**The gap between filled and empty levels, outward shift of the neighbours, maximum atomic spin moment and maximum shift of a host atom of point defects in crystals that contain germanium**

Below are calculated values of the gap between filled and empty levels, outward shift of the neighbours, maximum atomic spin moment and maximum shift of a host atom for 10 point defects in crystals that contain germanium. The method is r2SCAN, and the program is VASP.

| crystal | crystal structure | defect | gap between filled and empty levels (eV) | mean outward shift of neighbours (Å) | max. spin moment of an atom (μB) | max. shift of a host atom (Å) |
|---|---|---|---|---|---|---|
| Ba2ZnGe2O7 | P-42_1m | Ba vacancy, cell of 23 atoms | 0.000 | 0.216 | 0.22 | 0.419 |
| Si2GeSnO8 | Cmm2 | Si vacancy (site 1 of 2), cell of 23 atoms | 0.000 | 0.132 | 0.58 | 0.165 |
| Si5GeN8 | Pm | Si vacancy (site 4 of 5), cell of 27 atoms | 0.286 | 0.105 | 0.65 | 0.248 |
| GeSnO4 | Pnc2 | Ge vacancy, cell of 23 atoms | 0.679 | 0.088 | 0.66 | 0.273 |
| Ge3SnO8 | P2 | Ge vacancy (site 1 of 3), cell of 23 atoms | 0.770 | 0.083 | 0.64 | 0.195 |
| Si3Ge3N8 | C2 | N vacancy (site 3 of 4), cell of 27 atoms | 0.786 | -0.039 | 0.22 | 0.280 |
| GeC | zinc blende | C vacancy, cell of 31 atoms | 0.000 | -0.042 | 0.19 | 0.042 |
| Ge3N4 | P31c | N vacancy (site 4 of 4), cell of 27 atoms | 0.000 | -0.083 | 0.13 | 0.083 |
| Si2Ge3SnN8 | Pm | N vacancy (site 1 of 8), cell of 27 atoms | 0.000 | -0.123 | 0.17 | 0.608 |
| GeO2 | P4_12_12 | Ge vacancy, cell of 23 atoms | 1.683 | -0.391 | 0.86 | 0.748 |

The maximum atomic spin moment of the Ge vacancy in GeO2 is 0.86 μB, the largest in the table. The maximum atomic spin moment of the N vacancy in Ge3N4 is 0.13 μB, the smallest. Most crystals with a larger maximum atomic spin moment also have a larger gap between filled and empty levels. The rule is not strict. The Si vacancy in Si5GeN8 and the N vacancy in Si3Ge3N8 go against this tendency. The maximum atomic spin moment of the Si vacancy in Si5GeN8 is larger, 0.65 μB against 0.22 μB. Yet its gap between filled and empty levels is smaller, 0.286 eV against 0.786 eV. If only the 5 crystals that contain oxygen are counted, the mean maximum atomic spin moment is 0.59 μB. The other crystals give a mean of 0.27 μB.